We calculated the phonon-limited resistivity at 300 K, volume per atom, density and electron mean free path at 300 K of 10 crystals of four elements with r2SCAN in the unnamed plane-wave code. The results are collected in the table below.

```
crystal            resistivity from phonons at 300 K (μΩ cm)  volume per atom (Å³)  density (g/cm³)  electron mean free path at 300 K (nm)
Nb2W2CN (P4mm)                                            23                 12.73            12.60                                    7.1
ZrTa2MoSi2 (Fmm2)                                         47                 16.35            10.24                                    4.4
TaWMoP3 (R3)                                              16                 14.87            10.30                                    7.0
V3Ga2WC2 (P3m1)                                           22                 12.14             8.55                                    6.0
NbPtIrRu (P4mm)                                           17                 15.19            15.89                                    7.3
Ti3TaAl2N2 (P3m1)                                         26                 13.24             6.37                                    6.6
ZrTaAlC (P6_3mc)                                          18                 15.63             8.26                                   10.4
Ta2WMoC4 (Pmm2)                                           81                 10.92            13.11                                    2.4
TaWSi2Ge2 (Amm2)                                          14                 14.74            10.63                                   13.2
Ta2WCN2 (Pm)                                              15                 11.30            14.35                                   22.4
```

The electron mean free path at 300 K is longest for Ta2WCN2, at 22.4 nm, and shortest for Ta2WMoC4, at 2.4 nm. In general, the electron mean free path at 300 K is shorter where the phonon-limited resistivity at 300 K is higher, although there are exceptions. The tendency does not hold for ZrTaAlC and TaWMoP3. For ZrTaAlC, the phonon-limited resistivity at 300 K is 18 μΩ cm and the electron mean free path at 300 K is 10.4 nm. For TaWMoP3, they are 16 μΩ cm and 7.0 nm. So ZrTaAlC has the higher phonon-limited resistivity at 300 K but the longer electron mean free path at 300 K. This type of calculation does not establish that all of these crystals can be made, and some of them have never existed outside calculations.